I run PBEsol calculations in the unnamed code for 10 crystals that contain magnesium, and the table shows the resulting volume per atom, density and band gap. Unlike the other columns, the mean atomic mass follows directly from the formula.

```
crystal            volume per atom (Å³)  density (g/cm³)  mean atomic mass (u)  band gap (eV)
MgGa3Pt (I4mm)                   17.534              8.1                    86            0.0
MgHf2IN3 (P4/mmm)                14.709              8.9                    79            0.0
Sr2MgReS6 (Fm-3m)                21.446              4.5                    58            0.0
Mg3Sn (P6_3/mmc)                 22.100              3.6                    48            0.0
MgZn4S5 (R3m)                    19.840              3.7                    45            2.2
MgZrN2 (R-3m)                    11.318              5.3                    36            1.0
MgCo3O4 (P4/mmm)                  9.091              6.1                    33            0.0
MgO (CsCl type)                   9.131              3.7                    20            2.5
MgSiO3 (Cmcm)                     8.180              4.1                    20            5.0
Ca3MgC8 (Immm)                   15.770              2.1                    20            1.7
```

On the whole, the mean atomic mass falls as the band gap rises: where the band gap is larger, the mean atomic mass tends to be lower. Against this tendency, MgZn4S5 has a larger band gap than MgCo3O4 (2.2 eV against 0.0 eV) and yet a higher mean atomic mass (45 u against 33 u). The mean band gap is 2.5 eV among the crystals that contain oxygen (there are 3) and 0.7 eV among the others.